Crystals that contain chlorine compared by density and shear modulus

The table below lists the density and shear modulus of 13 crystals that contain chlorine, as calculated with PBE+D3(BJ) in the unnamed code.

```
crystal      structure  density (g/cm³)  shear modulus (GPa)
CdBiClO2        P2_1/m             6.78                 18.7
Nb2Br7Cl            Cm             4.58                  8.6
Cd3Br2Cl4          P-1             4.42                  9.1
Cd2PCl             R3m             4.38                  7.9
ZnCd3Br2Cl6       P3m1             4.28                  9.0
Ti2Cd2P3Cl3       C2/m             4.24                 17.1
Nb2Br5Cl3           Cm             4.21                  8.2
CdCl2             R-3m             4.03                  9.8
ScTaCl8             P2             3.17                  6.1
TiCl4             P2/c             2.51                  6.9
MgCl2        CdI2 type             2.37                 12.5
Ca3MgCl8          C2/m             2.26                 10.0
CaCl2        CdI2 type             2.23                  9.3
```

Within this table, the shear modulus and the density show no clear relation to each other. Among the crystals listed, CdBiClO2 has the highest density, at 6.78 g/cm³, and CaCl2 the lowest, at 2.23 g/cm³.

Whether each of these crystals can actually be synthesized is not shown by such calculations. Some are known only as hypothetical structures.